Crystals of space group Fmmm compared by volume per atom, density of states near the Fermi level and Fermi velocity

This table covers 11 crystals of space group Fmmm. Their volume per atom, density of states near the Fermi level and Fermi velocity were calculated in CP2K at the PBE level. The mean atomic mass column is taken from the formulas rather than computed.

| crystal | volume per atom (Å³) | DOS within 0.2 eV of the Fermi level (states/eV per atom) | mean atomic mass (u) | mean Fermi velocity (×10⁵ m/s) |
|---|---|---|---|---|
| TaMo2 | 16.4 | 0.53 | 124.28 | 7.38 |
| NbMo2 | 16.4 | 0.54 | 94.94 | 7.65 |
| TaW2 | 16.6 | 0.47 | 182.88 | 7.41 |
| Ta2F | 16.2 | 0.67 | 126.97 | 4.62 |
| TiW2 | 16.1 | 1.01 | 138.52 | 4.44 |
| Nb2F | 16.3 | 0.62 | 68.27 | 4.90 |
| GeSn | 24.7 | 0.41 | 95.67 | 8.74 |
| TiMo2 | 16.0 | 1.06 | 79.92 | 4.53 |
| ReW2 | 15.7 | 0.75 | 184.63 | 6.72 |
| W2Mo | 16.0 | 0.51 | 154.54 | 7.24 |
| ReMo2 | 15.6 | 0.89 | 126.04 | 6.45 |

As the density of states near the Fermi level rises, the volume per atom mostly drops, though not in every case. Compare Nb2F and W2Mo: Nb2F has the higher density of states near the Fermi level, 0.62 states/eV per atom against 0.51 states/eV per atom, yet its volume per atom of 16.3 Å³ is larger than the 16.0 Å³ found for W2Mo. Another exception is TiW2. Compared with ReW2, it has a higher density of states near the Fermi level, 1.01 states/eV per atom against 0.75 states/eV per atom, yet a volume per atom that is larger, 16.1 Å³ against 15.7 Å³.